Table of minimum optical phonon frequency, lattice parameter a and maximum zone-centre phonon frequency without LO shift for crystals of space group Pmm2 that contain selenium

The minimum optical phonon frequency, lattice parameter a and maximum zone-centre phonon frequency without LO shift shown here for 6 crystals of space group Pmm2 that contain selenium come from PBEsol calculations run in SIESTA. The mean atomic mass column comes straight from the chemical formula, not from the calculations.

```
crystal   min. optical phonon at Γ (cm⁻¹)   a (Å)  max. phonon at Γ, no LO shift (cm⁻¹)  mean atomic mass (u)
LaCoSeO2                            113.7  3.4434                                625.59                 61.76
ZnCdSeS                              52.8  4.0277                                294.08                 72.21
InCuSeS                              48.6  4.0250                                290.42                 72.35
GeSnTeSe                             35.6  4.1977                                155.42                 99.48
CdSnTeSe                             40.1  4.3520                                136.55                109.42
HgSnTeSe                             28.7  4.3571                                123.60                131.47
```

At 113.7 cm⁻¹, the minimum optical phonon frequency of LaCoSeO2 is the highest minimum optical phonon frequency here. The lowest minimum optical phonon frequency is that of HgSnTeSe, at 28.7 cm⁻¹. There is a general tendency here: the mean atomic mass is mostly lower where the minimum optical phonon frequency is higher. CdSnTeSe doesn't follow this tendency: its minimum optical phonon frequency is higher than that of GeSnTeSe (40.1 cm⁻¹ against 35.6 cm⁻¹), yet its mean atomic mass is higher (109.42 u against 99.48 u). On average, the minimum optical phonon frequency is 34.8 cm⁻¹ for the 3 crystals that contain tellurium and 71.7 cm⁻¹ for the rest.